## Formation energy, volume per atom and Fermi velocity for a set of crystals of space group P3m1

The table below lists the formation energy, volume per atom and Fermi velocity of 8 crystals of space group P3m1, all calculated with LDA in SIESTA 5.4.2.

```json
[
  {"crystal": "InNiSn", "formation energy (eV/atom)": 0.0274, "volume per atom (Å³)": 18.821, "mean Fermi velocity (×10⁵ m/s)": 7.0},
  {"crystal": "ZrWN", "formation energy (eV/atom)": -1.0568, "volume per atom (Å³)": 13.515, "mean Fermi velocity (×10⁵ m/s)": 6.4},
  {"crystal": "NiCuSn", "formation energy (eV/atom)": 0.3354, "volume per atom (Å³)": 14.832, "mean Fermi velocity (×10⁵ m/s)": 5.8},
  {"crystal": "SiSbCl", "formation energy (eV/atom)": -0.1215, "volume per atom (Å³)": 24.021, "mean Fermi velocity (×10⁵ m/s)": 4.5},
  {"crystal": "TaAsI", "formation energy (eV/atom)": -0.3795, "volume per atom (Å³)": 22.666, "mean Fermi velocity (×10⁵ m/s)": 4.2},
  {"crystal": "HfTaCN", "formation energy (eV/atom)": -1.1036, "volume per atom (Å³)": 11.290, "mean Fermi velocity (×10⁵ m/s)": 3.3},
  {"crystal": "NbVN2", "formation energy (eV/atom)": -1.3318, "volume per atom (Å³)": 11.463, "mean Fermi velocity (×10⁵ m/s)": 2.8},
  {"crystal": "NbVC", "formation energy (eV/atom)": -0.4871, "volume per atom (Å³)": 12.078, "mean Fermi velocity (×10⁵ m/s)": 2.4}
]
```

The volume per atom ranges from 11.290 Å³ for HfTaCN to 24.021 Å³ for SiSbCl. If the crystals are compared in pairs, the one with the higher formation energy mostly has the larger volume per atom too.

The trend does not hold for NiCuSn and SiSbCl. With 0.3354 eV/atom, NiCuSn has the higher formation energy (against −0.1215 eV/atom for SiSbCl), but its volume per atom is smaller: 14.832 Å³ against 24.021 Å³. The 3 crystals that contain nitrogen have a mean volume per atom of 12.089 Å³, compared with 18.484 Å³ for the rest.